# Calculated volume per atom and formation energy of crystals of space group I4/mmm

The table below lists the volume per atom and formation energy of 7 crystals of space group I4/mmm, calculated with PET-OMat-S in UPET 0.3.1. Unlike the other columns, the mean atomic mass follows from the formula alone and was not calculated.

```json
[
  {"crystal": "ZrV4N5", "mean atomic mass (u)": 36.50, "volume per atom (Å³)": 9.64, "formation energy (eV/atom)": -1.1272},
  {"crystal": "ZrTi4N5", "mean atomic mass (u)": 35.27, "volume per atom (Å³)": 10.22, "formation energy (eV/atom)": -1.7472},
  {"crystal": "AlTc2", "mean atomic mass (u)": 73.66, "volume per atom (Å³)": 14.15, "formation energy (eV/atom)": -0.3993},
  {"crystal": "ZrRu2Si2", "mean atomic mass (u)": 69.91, "volume per atom (Å³)": 15.70, "formation energy (eV/atom)": -0.7654},
  {"crystal": "SrCo2P2", "mean atomic mass (u)": 53.49, "volume per atom (Å³)": 16.57, "formation energy (eV/atom)": -0.8547},
  {"crystal": "Ba2ZnN2", "mean atomic mass (u)": 73.61, "volume per atom (Å³)": 23.17, "formation energy (eV/atom)": -0.4845},
  {"crystal": "Cs2SnI4Cl2", "mean atomic mass (u)": 107.00, "volume per atom (Å³)": 44.92, "formation energy (eV/atom)": -1.2646}
]
```

In general, a larger volume per atom goes with a higher mean atomic mass in this table, though not in every case. This does not hold for SrCo2P2 and AlTc2. The volume per atom of SrCo2P2 is larger (16.57 Å³ against 14.15 Å³), while its mean atomic mass is lower (53.49 u against 73.66 u). For volume per atom, the extremes are Cs2SnI4Cl2 with 44.92 Å³ and ZrV4N5 with 9.64 Å³.